## Mean nearest-neighbour distance, density and formation energy of crystals of space group Cm that contain lead

Values of mean nearest-neighbour distance, density and formation energy for 9 crystals of space group Cm that contain lead follow. They were calculated with PBEsol in VASP. Mean atomic masses follow from the formulas, not from the calculations.

```
crystal,mean nearest-neighbour distance (Å),density (g/cm³),mean atomic mass (u),formation energy (eV/atom)
HfSi2GePb2N8,1.893,8.4,60,-0.12
ZrSnPb2O6,2.106,8.5,72,-2.04
Si5GeSnPb,2.451,4.7,67,0.20
TiTa2PbSe8,2.459,6.5,104,-0.57
ZrSnPb2S6,2.479,5.1,82,-0.68
BePb4SeS4,2.500,6.9,105,-0.52
ZrSnPb2Se6,2.596,5.8,110,-0.55
CdPbTe2,3.061,7.9,144,-0.31
CdSnPbTe3,3.076,7.5,137,-0.30
```

CdSnPbTe3 has the largest mean nearest-neighbour distance (3.076 Å), HfSi2GePb2N8 the smallest mean nearest-neighbour distance (1.893 Å). Crystals with a larger mean nearest-neighbour distance mostly have a higher mean atomic mass. Compared with ZrSnPb2O6, Si5GeSnPb has the larger mean nearest-neighbour distance (2.451 Å against 2.106 Å), yet its mean atomic mass of 67 u is lower than the 72 u of ZrSnPb2O6.